**Calculated volume per atom and minimum direct gap of crystals of space group Cmmm**

The table below gives the volume per atom and minimum direct gap of 10 crystals of space group Cmmm, as calculated with PBE in GPAW 26.7.0. The mean atomic mass given in the table is determined by the composition alone and does not derive from the calculations.

```
crystal,mean atomic mass (u),volume per atom (Å³),minimum direct gap (eV)
MgCd3S4,61,20.04,0.243
NbAlO4,31,10.58,1.498
ZrSiGe2O8,33,10.14,1.941
Sr3CaSe4,77,30.08,2.224
ZrTiO4,34,11.82,2.226
Ba2SrTi2SnO9,48,13.30,2.371
ZrSi3O8,25,9.32,2.968
Cs4HI2F,101,43.91,3.188
Mg3ZnO4,25,9.75,3.227
ZrHfO4,56,12.93,3.663
```

Taken as a whole, the table shows a higher mean atomic mass for crystals whose volume per atom is larger. Compare NbAlO4 and ZrSiGe2O8: the volume per atom is larger for NbAlO4 (10.58 Å³ against 10.14 Å³), whereas the mean atomic mass of NbAlO4 is lower (31 u against 33 u). This does not follow the tendency.